**Calculated surface energy and net spin moment per atom for films with (110) faces that contain iron**

For 7 films with (110) faces that contain iron, the surface energy and net spin moment per atom were calculated with PBEsol, using FLEUR, and are listed in the table.

| crystal | crystal structure | film | surface energy (J/m²) | net moment per atom (μB) |
|---|---|---|---|---|
| ZnFeNi2(110) | Pmmm | 8.1 Å | 1.98 | 0.90 |
| FePt(110) | P4/mmm | 9.5 Å | 2.54 | 1.69 |
| Fe2NiPt(110) | Pmmm | 6.3 Å | 2.23 | 1.69 |
| Fe(110) | bcc | 13.8 Å | 2.90 | 2.24 |
| FeCo(110) | CsCl type | 11.9 Å | 2.66 | 2.22 |
| FeCoNi2(110) | Pmmm | 8.0 Å | 2.33 | 1.42 |
| MnFe2Co(110) | P4/mmm | 7.8 Å | 2.96 | 2.06 |

On the whole, the surface energy and the net spin moment per atom rise together: a higher surface energy mostly goes with a larger net spin moment per atom. One exception is FeCoNi2(110). Its surface energy of 2.33 J/m² is higher than the 2.23 J/m² of Fe2NiPt(110), but its net spin moment per atom, 1.42 μB, is smaller than that of Fe2NiPt(110), 1.69 μB. Of the crystals listed, 3 contain nickel. Their mean net spin moment per atom is 1.34 μB, compared with 2.05 μB for the others.